We start from 11 crystals of two elements. For each of them the table gives the volume per atom and formation energy, calculated at the LDA level with VASP 6.6.1. Volumes from LDA tend to come out slightly smaller than measured, which makes the densities slightly too high.

```
crystal    structure  volume per atom (Å³)  formation energy (eV/atom)
V3Al           Fm-3m                13.084                      −0.075
Au4C3           R-3m                13.822                       1.655
NiPd            R-3m                12.356                       0.086
Pt3Si7         Im-3m                15.541                      −0.257
CdS      zinc blende                24.050                      −0.675
Ge7C            P3m1                19.842                       0.361
Zr3P4          I-43d                16.685                      −1.232
SiSn              Cm                26.288                       0.127
PdS2            Pbca                17.576                      −0.436
Fe4N           P-43m                 9.577                       0.015
Pt4Mo           I4/m                14.768                      −0.296
```

Sorting the crystals by volume per atom does not bring any order into the formation energy. No crystal in the table exceeds Au4C3 in formation energy (1.655 eV/atom), and none falls below Zr3P4 (−1.232 eV/atom).